The change in volume per atom and substitution energy of point defects in crystals that contain cobalt, as calculated

The table lists change in volume per atom and substitution energy for 10 point defects in crystals that contain cobalt. I calculated every value with MACE-MPA-0, running MACE.

| crystal | crystal structure | defect | change in volume (%) | substitution energy (eV) |
|---|---|---|---|---|
| Fe2Co3Ge | P-3m1 | Cr-doped, cell of 36 atoms | 0.0 | 0.42 |
| Co2Cu | P-3m1 | Zn-doped, cell of 27 atoms | 0.9 | −0.02 |
| ZrCo2Si2 | I4/mmm | Bi-doped, cell of 25 atoms | 1.8 | 4.43 |
| CoCu2SnS4 | I-42m | Pb-doped, cell of 32 atoms | 4.5 | 0.91 |
| Al3CoNi2 | P-3m1 | Cu-doped, cell of 36 atoms | 0.6 | 0.58 |
| Co3NiSi8 | Pmmm | Zn-doped, cell of 24 atoms | 2.4 | 3.40 |
| Co3PtSi4 | R3 | Zn-doped, cell of 32 atoms | 1.7 | 2.17 |
| CoSi | CsCl type | Fe-doped, cell of 32 atoms | −0.3 | −0.45 |
| ScNbCo2Sb2 | R3m | Lu-doped, cell of 24 atoms | 0.9 | 0.25 |
| CoNi4Si10 | Immm | Zn-doped, cell of 30 atoms | 2.0 | 3.12 |

On the whole, the change in volume per atom rises with the substitution energy in this table. Against this, Bi-doped ZrCo2Si2 has a higher substitution energy than Pb-doped CoCu2SnS4 (4.43 eV against 0.91 eV), while its change in volume per atom is smaller: 1.8 % against 4.5 %. The largest change in volume per atom belongs to Pb-doped CoCu2SnS4 (4.5 %), while Fe-doped CoSi has the smallest (−0.3 %).